This table collects 10 point defects in crystals that contain indium. Their distance to the site's neighbours and substitution energy were calculated with VASP 6.6.1 at the PBE level.

```
crystal	crystal structure	defect	mean distance to neighbours (Å)	substitution energy (eV)
ScInN2	P-3m1	Ge-doped, cell of 36 atoms	2.131	0.61
InCuO2	R-3m	Cd-doped, cell of 28 atoms	2.137	0.06
InAlN2	Pmc2_1	Cd-doped, +0.8% biaxial strain in the (001) plane, cell of 32 atoms	2.268	2.17
GaInN2	P3m1	P-doped, cell of 36 atoms	2.352	1.56
YScInN3	P3m1	Sr-doped, cell of 24 atoms	2.510	3.63
InBP2	P-4m2	Sn-doped, cell of 32 atoms	2.522	0.94
InP	zinc blende	S-doped, cell of 32 atoms	2.672	0.16
InNi3Bi	P-6m2	Cd-doped, cell of 30 atoms	2.796	0.57
AlGaInSb3	P3m1	Pb-doped, +1% biaxial strain in the (0001) plane, cell of 24 atoms	2.956	0.80
Li4In2CdPd	R3m	Mg-doped, cell of 32 atoms	3.096	0.29
```

Among the crystals in the table, Mg-doped Li4In2CdPd has the largest distance to the site's neighbours at 3.096 Å, and Ge-doped ScInN2 has the smallest at 2.131 Å. For these crystals, substitution energy and distance to the site's neighbours vary largely independently of each other. The 4 crystals that contain nitrogen have a mean distance to the site's neighbours of 2.315 Å. The others average 2.696 Å. For the defect energies, the defects are neutral and atoms are taken from or returned to the pure elements.